The table below lists effective electron mass and band gap for 11 crystals that contain scandium. All values were calculated with PW91 in GPAW. Before these calculations, the structures were relaxed with PBE.

```
crystal            electron mass (mₑ)  band gap (eV)
ScAlCl6 (R-3)                   1.491           2.88
Sc5In3N8 (Pmm2)                 0.351           0.96
ScAlBr2Cl4 (P-1)                1.469           1.96
Sc2GaInO6 (P-3m1)               0.291           2.01
Sc2GaInS6 (P-3m1)               0.126           0.37
ScAl2GaN4 (Cm)                  0.285           2.96
ScAlBr6 (R-3)                   1.358           1.97
Y2ScInN4 (I-4m2)                0.325           0.87
Sc5InN6 (P2/m)                  0.290           0.58
Sc5AlIn2N8 (P3m1)               0.321           1.50
ScGa3O6 (R3)                    0.309           3.09
```

The effective electron mass ranges from 0.126 mₑ for Sc2GaInS6 to 1.491 mₑ for ScAlCl6. There is no clear trend between the effective electron mass and the band gap here. Sc2GaInO6 and Sc5InN6 have nearly the same effective electron mass (0.291 mₑ and 0.290 mₑ). Their band gap differs clearly: 2.01 eV against 0.58 eV.